For 8 crystals that contain manganese, the table gives maximum atomic spin moments. The values come from LDA calculations that I run in SIESTA 5.4.2. Before these calculations, PBEsol serves to relax the crystal structures. The column with the mean atomic mass needs no calculation beyond the formula.

| crystal | max. spin moment of an atom (μB) | mean atomic mass (u) |
|---|---|---|
| MnCrO4 (Cmmm) | 2.22 | 28.49 |
| MnS (rock salt) | 3.86 | 43.50 |
| TaMnB4 (Pmmm) | 1.79 | 46.52 |
| MnAl5Co2CuPt (Pm) | 1.27 | 56.63 |
| ZrMn2 (P6_3/mmc) | 0.00 | 67.03 |
| MnFe2Ni4Pt (Pmm2) | 2.78 | 74.56 |
| TaMn2Al (Heusler) | 1.12 | 79.45 |
| MnPtSb (P4_2/mmc) | 4.11 | 123.93 |

Here the mean atomic mass and the maximum atomic spin moment seem unrelated, at least in any way the table makes clear. ZrMn2 has the smallest maximum atomic spin moment, 0.00 μB, and MnPtSb the largest, 4.11 μB.